# Crystals that contain selenium: effective electron mass, effective hole mass and band gap

Listed are 7 crystals that contain selenium together with their effective electron mass, effective hole mass and band gap. The numbers come from calculations with SCAN, run in GPAW 26.7.0. The crystal structures were relaxed beforehand with PBEsol, a different method from the one used for the values here. Keep in mind that the mean atomic mass is simply worked out from the formula and is not an output of the calculations.

\begin{tabular}{lrrrr}
\hline
crystal & electron mass (mₑ) & hole mass (mₑ) & mean atomic mass (u) & band gap (eV) \\
\hline
Mg4TeSeS2 (P3m1) & 0.25 & 0.5 & 45.99 & 1.9 \\
MgZnSe2 (P3m1) & 0.16 & 0.4 & 61.91 & 2.2 \\
Zn4TeSeS2 (P3m1) & 0.16 & 0.3 & 66.53 & 0.7 \\
KInSe2 (I4/mcm) & 0.25 & 0.8 & 77.97 & 2.2 \\
Ga3In5Se8 (C2) & 0.32 & 0.3 & 88.44 & 0.7 \\
Ba4Se3O (Pm-3m) & 0.40 & 1.3 & 100.28 & 1.7 \\
ZnCdHgSe3 (P3m1) & 0.04 & 0.1 & 102.55 & 0.3 \\
\hline
\end{tabular}

The effective hole mass mostly follows the band gap. Crystals whose band gap is larger generally show a larger effective hole mass. A case that breaks the pattern is MgZnSe2. Its band gap of 2.2 eV is larger than the 1.7 eV of Ba4Se3O, and yet its effective hole mass, at 0.4 mₑ, is smaller than the 1.3 mₑ of Ba4Se3O.